Log entry: longitudinal speed of sound, Debye temperature, formation energy and Young's modulus of crystals that contain indium

Below are the longitudinal speed of sound, Debye temperature, formation energy and Young's modulus for 7 crystals that contain indium. I computed every value with PBEsol in the unnamed code.

| crystal | structure | longitudinal speed of sound (km/s) | elastic Debye temperature (K) | formation energy (eV/atom) | Young's modulus (GPa) |
|---|---|---|---|---|---|
| In2TeS4 | I4/m | 2.96 | 201.11 | -0.40 | 35.4 |
| In2Te5 | I4/m | 2.54 | 160.07 | -0.20 | 36.3 |
| Lu3InN4 | I4/mmm | 5.64 | 477.07 | -1.38 | 313.0 |
| In4Te3S3 | P1 | 2.76 | 167.04 | -0.38 | 31.9 |
| InAgTeSe | P1 | 3.61 | 208.75 | -0.24 | 64.5 |
| InAgAu2 | P3m1 | 3.15 | 151.55 | 0.00 | 55.5 |
| InAu2Pd | P4/mmm | 3.62 | 186.30 | -0.30 | 85.2 |

The formation energy and the Debye temperature tend to move in opposite directions in this table, although a few rows break the pattern. InAgTeSe and In4Te3S3 do not fit the trend: formation energy -0.24 eV/atom against -0.38 eV/atom, yet Debye temperature 208.75 K against 167.04 K, so the Debye temperature of InAgTeSe is higher. Of all rows, InAgAu2 shows the highest formation energy, at 0.00 eV/atom. The lowest formation energy belongs to Lu3InN4, at -1.38 eV/atom.